Results for crystals that contain arsenic: effective hole mass, effective electron mass, formation energy and volume per atom

We calculated effective hole mass, effective electron mass, formation energy and volume per atom for 11 crystals that contain arsenic. The method was r2SCAN and the program was VASP. The results are collected in the table below.

| crystal | hole mass (mₑ) | electron mass (mₑ) | formation energy (eV/atom) | volume per atom (Å³) |
|---|---|---|---|---|
| Sr2Ca2As2O (I4/mmm) | 0.479 | 0.33 | −1.79 | 25.788 |
| NaFeAs2O6 (R3) | 4.240 | 1.37 | −1.48 | 12.309 |
| ScNiAs (half-Heusler) | 0.272 | 1.01 | −1.10 | 16.253 |
| Ag6AsPO6 (R3) | 0.838 | 0.77 | −0.82 | 13.889 |
| Sc3Al3Ga2As8 (Cmm2) | 1.181 | 0.28 | −0.71 | 24.928 |
| Al2GaSbAs2 (I-4m2) | 0.196 | 0.20 | −0.41 | 24.966 |
| MgGeAsP (I2_12_12_1) | 0.248 | 0.40 | −0.38 | 23.254 |
| Al2In4Sb3As3 (C2) | 0.101 | 0.05 | −0.34 | 29.599 |
| Al6Sb5As (Cm) | 0.220 | 0.18 | −0.30 | 28.361 |
| B4SbAsP2 (Pmm2) | 0.254 | 0.30 | −0.10 | 13.612 |
| LiAsH6 (R-3) | 1.940 | 0.40 | 0.25 | 8.593 |

Of all the crystals here, NaFeAs2O6 has the largest effective electron mass, with 1.37 mₑ. The smallest effective electron mass is found for Al2In4Sb3As3, with 0.05 mₑ. For most crystals here, the effective electron mass and the volume per atom change in opposite directions. A larger effective electron mass usually comes with a smaller volume per atom. The tendency does not hold everywhere. Take ScNiAs and LiAsH6. The effective electron mass of ScNiAs is 1.01 mₑ and that of LiAsH6 is 0.40 mₑ, so ScNiAs has the larger effective electron mass. Even so, the volume per atom of ScNiAs is larger than that of LiAsH6, 16.253 Å³ compared with 8.593 Å³. For the effective electron mass, a mean of 0.18 mₑ holds for the 4 crystals that contain aluminium, and a mean of 0.65 mₑ for the others.